**Table of transverse speed of sound, bulk modulus and volume per atom for elemental crystals**

The transverse speed of sound, bulk modulus and volume per atom reported here for 13 elemental crystals are calculated values. I obtained them with MEAM, as implemented in LAMMPS 22 Jul 2025, and list them in the table.

```json
[
  {"crystal": "C", "structure": "P6_3/mmc", "transverse speed of sound (km/s)": 9.182, "bulk modulus (GPa)": 443.92, "volume per atom (Å³)": 5.63},
  {"crystal": "Ir", "structure": "hcp", "transverse speed of sound (km/s)": 3.139, "bulk modulus (GPa)": 371.15, "volume per atom (Å³)": 14.17},
  {"crystal": "Co", "structure": "fcc", "transverse speed of sound (km/s)": 3.159, "bulk modulus (GPa)": 194.66, "volume per atom (Å³)": 11.06},
  {"crystal": "Co", "structure": "Fd-3m", "transverse speed of sound (km/s)": 3.218, "bulk modulus (GPa)": 181.48, "volume per atom (Å³)": 11.49},
  {"crystal": "Si", "structure": "P6_3/mmc", "transverse speed of sound (km/s)": 6.118, "bulk modulus (GPa)": 100.97, "volume per atom (Å³)": 20.09},
  {"crystal": "Si", "structure": "diamond", "transverse speed of sound (km/s)": 5.274, "bulk modulus (GPa)": 99.20, "volume per atom (Å³)": 19.98},
  {"crystal": "Zr", "structure": "hcp", "transverse speed of sound (km/s)": 2.434, "bulk modulus (GPa)": 97.01, "volume per atom (Å³)": 23.17},
  {"crystal": "Zr", "structure": "P6/mmm", "transverse speed of sound (km/s)": 2.015, "bulk modulus (GPa)": 92.83, "volume per atom (Å³)": 23.38},
  {"crystal": "Al", "structure": "P6_3/mmc", "transverse speed of sound (km/s)": 3.388, "bulk modulus (GPa)": 78.93, "volume per atom (Å³)": 16.60},
  {"crystal": "Mg", "structure": "R-3m", "transverse speed of sound (km/s)": 3.281, "bulk modulus (GPa)": 36.94, "volume per atom (Å³)": 23.18},
  {"crystal": "Mg", "structure": "fcc", "transverse speed of sound (km/s)": 3.242, "bulk modulus (GPa)": 36.76, "volume per atom (Å³)": 23.20},
  {"crystal": "Li", "structure": "hcp", "transverse speed of sound (km/s)": 3.130, "bulk modulus (GPa)": 13.74, "volume per atom (Å³)": 21.26},
  {"crystal": "Li", "structure": "R-3m", "transverse speed of sound (km/s)": 3.160, "bulk modulus (GPa)": 13.50, "volume per atom (Å³)": 21.25}
]
```

In this set, the bulk modulus is highest for C and lowest for Li (R-3m), at 443.92 GPa and 13.50 GPa respectively. The bulk modulus and the volume per atom broadly run against each other in this table. A higher bulk modulus usually comes with a smaller volume per atom. I find a departure from this tendency in Zr (P6/mmm) and Li (R-3m). The bulk modulus is 92.83 GPa for Zr (P6/mmm) and 13.50 GPa for Li (R-3m), so it is higher for Zr (P6/mmm), yet the volume per atom of Zr (P6/mmm), 23.38 Å³, is larger than the 21.25 Å³ of Li (R-3m).